Listed here are 8 crystals of three elements together with their effective electron mass, refractive index and birefringence. The values were computed with PBEsol in VASP.

| crystal | structure | electron mass (mₑ) | long-wavelength refractive index | birefringence, extraordinary less ordinary index |
|---|---|---|---|---|
| YAlO3 | I4/mcm | 0.6 | 2.09 | 0.11 |
| AlSbO4 | P3_221 | 0.5 | 1.75 | 0.02 |
| LiSbF6 | R-3 | 1.0 | 1.44 | 0.00 |
| ZrHf3O8 | P-43m | 1.0 | 2.31 | 0.00 |
| Cs3RbF4 | Im-3m | 0.4 | 1.63 | 0.00 |
| NaBrO3 | P2_13 | 2.1 | 1.70 | 0.00 |
| Al2Si2O7 | Fd-3m | 0.4 | 1.90 | 0.00 |
| BaBrF | P4/nmm | 0.5 | 1.83 | -0.02 |

Within this set, the birefringence gives no clear indication of the effective electron mass. A mean effective electron mass of 0.5 mₑ is found for the 3 crystals that contain aluminium, and one of 1.0 mₑ for the others.